### Computed band gap and effective electron mass for crystals of three elements

Here are the calculated band gap and effective electron mass of 8 crystals of three elements. Method: r2SCAN, run in VASP. The mean atomic mass is not a calculated result. It follows from the formula.

```
crystal	band gap (eV)	mean atomic mass (u)	electron mass (mₑ)
AlGa5Sb6 (P3m1)	0.5	92.2	0.03
Y4P2Te3 (P-43m)	0.3	88.9	0.28
CsLuSe2 (R-3m)	2.2	116.5	0.44
TaAgO3 (R-3c)	2.2	67.4	0.47
Cs3NaH4 (Pmmm)	2.0	53.2	0.49
MgSc2S4 (spinel)	2.0	34.6	0.57
SrNiO3 (P6_3/mmc)	1.6	38.9	1.37
ScNbO4 (I4_1/a)	3.8	33.6	1.84
```

The effective electron mass and the mean atomic mass mostly run against each other: a larger effective electron mass usually means a lower mean atomic mass. The trend fails for CsLuSe2 and AlGa5Sb6. CsLuSe2 has the larger effective electron mass of the two, 0.44 mₑ against 0.03 mₑ. Still, its mean atomic mass is higher, at 116.5 u against 92.2 u. The effective electron mass is largest for ScNbO4, with 1.84 mₑ, and smallest for AlGa5Sb6, with 0.03 mₑ. The 3 crystals that contain oxygen have a mean effective electron mass of 1.23 mₑ. For the others, the mean is 0.36 mₑ.